**Comparing sheets that contain sulfur by band gap and mean nearest-neighbour distance**

Using VASP and PBE+D3(BJ), we calculated the band gap and mean nearest-neighbour distance for 13 sheets that contain sulfur, and the table shows the results.

| crystal | form | band gap (eV) | mean nearest-neighbour distance (Å) |
|---|---|---|---|
| VS2 | 3 layers | 0.0 | 2.331 |
| Sc2ZnS4 | single layer | 0.0 | 2.395 |
| TiSn2Se5S | single layer | 0.0 | 2.598 |
| V2AsPS6 | single layer | 0.0 | 2.228 |
| NbSeS | single layer | 0.0 | 2.512 |
| PdPtS4 | 2 layers | 0.2 | 2.383 |
| Hf4TiS10 | single layer | 0.6 | 2.500 |
| PtSeS | parallel, S over Pt | 0.8 | 2.442 |
| Ga2In2TeS3 | 2 layers | 1.0 | 2.460 |
| SnS2 | turned 180°, S over a deeper S | 1.4 | 2.583 |
| YInSe2S | single layer | 1.6 | 2.704 |
| Ga2InSe2S | single layer | 1.9 | 2.443 |
| As2S3 | single layer | 2.2 | 2.284 |

There is no clear trend linking mean nearest-neighbour distance and band gap among these crystals. Averaged over the 3 crystals that contain indium, the band gap is 1.5 eV. Averaged over all the others, it is 0.5 eV. Although the mean nearest-neighbour distance of TiSn2Se5S (2.598 Å) is close to that of SnS2 (2.583 Å), the two differ clearly in band gap: 0.0 eV for TiSn2Se5S, 1.4 eV for SnS2.